**Calculated minimum direct gap, Young's modulus and elastic constant C11 of crystals with the cubic perovskite structure that contain oxygen**

I calculated the minimum direct gap, Young's modulus and elastic constant C11 of 6 crystals with the cubic perovskite structure that contain oxygen with optB88-vdW in VASP 6.6.1 and list the results in the table below.

| crystal | minimum direct gap (eV) | Young's modulus (GPa) | C11 (GPa) |
|---|---|---|---|
| PbZrO3 | 2.47 | 209.75 | 313 |
| SnPbO3 | 2.22 | 217.54 | 285 |
| HfPbO3 | 2.52 | 233.95 | 342 |
| PbTiO3 | 1.64 | 249.75 | 309 |
| SrTiO3 | 2.19 | 283.82 | 334 |
| YAlO3 | 3.52 | 356.66 | 391 |

The minimum direct gap ranges from 1.64 eV for PbTiO3 to 3.52 eV for YAlO3. In general, the elastic constant C11 is higher where the minimum direct gap is larger, although the trend is not strict. An exception: PbZrO3 has a larger minimum direct gap than SrTiO3 (2.47 eV against 2.19 eV), yet its elastic constant C11 of 313 GPa is lower than the 334 GPa of SrTiO3.